Crystals of space group P4mm compared by Fermi velocity and volume per atom

Each row gives the calculated Fermi velocity and volume per atom of one of 14 crystals of space group P4mm (PBEsol, VASP 6.6.1).

| crystal | mean Fermi velocity (×10⁵ m/s) | volume per atom (Å³) |
|---|---|---|
| GaTlTeSe | 6.5 | 25.333 |
| CdFePtPb | 2.6 | 17.827 |
| NbRu2Mo | 2.8 | 15.191 |
| ZnCrFeHg | 2.0 | 14.664 |
| AlGaPdPt | 8.1 | 14.383 |
| Al2CoAg | 4.4 | 14.054 |
| CrInCoCu | 2.3 | 13.852 |
| AlNiRuMo | 3.7 | 13.069 |
| AlNiCuAg | 7.0 | 12.994 |
| AlGaFePd | 5.3 | 12.723 |
| Al2NiCu | 6.6 | 12.719 |
| CoCuPtRu | 3.1 | 12.527 |
| CoNiPtRu | 2.9 | 12.280 |
| AlCoNiCu | 2.4 | 11.425 |

At the extremes of volume per atom stand GaTlTeSe with 25.333 Å³ and AlCoNiCu with 11.425 Å³. Here volume per atom and Fermi velocity vary without a clear connection. AlNiRuMo and AlNiCuAg have nearly the same volume per atom (13.069 Å³, 12.994 Å³) but clearly different Fermi velocities (3.7 ×10⁵ m/s, 7.0 ×10⁵ m/s). For the 3 crystals that contain gallium, the volume per atom averages 17.480 Å³. For the others it averages 13.691 Å³.